## Effective electron mass and minimum direct gap for crystals of space group Cm

The effective electron mass and minimum direct gap of 10 crystals of space group Cm were calculated with r2SCAN in VASP and are listed below.

| crystal | electron mass (mₑ) | minimum direct gap (eV) |
|---|---|---|
| AlIn4As4P | 0.050 | 0.63 |
| Ga3In4AsP6 | 0.085 | 1.20 |
| Cd3HgSe2S2 | 0.085 | 0.76 |
| ZnHgS2 | 0.118 | 0.87 |
| MgCd2HgS4 | 0.170 | 1.52 |
| AlIn3B2N6 | 0.228 | 1.02 |
| Ge2TeS | 0.238 | 0.76 |
| Mg4TeSeS2 | 0.265 | 2.59 |
| Al3InO6 | 0.363 | 4.26 |
| B6PN5 | 0.440 | 2.40 |

The effective electron mass tends to be larger where the minimum direct gap is larger. An exception: the minimum direct gap of Ga3In4AsP6 is larger than that of Ge2TeS (1.20 eV against 0.76 eV), but its effective electron mass is smaller (0.085 mₑ against 0.238 mₑ). Of all entries, Al3InO6 has the largest minimum direct gap and AlIn4As4P the smallest: 4.26 eV and 0.63 eV.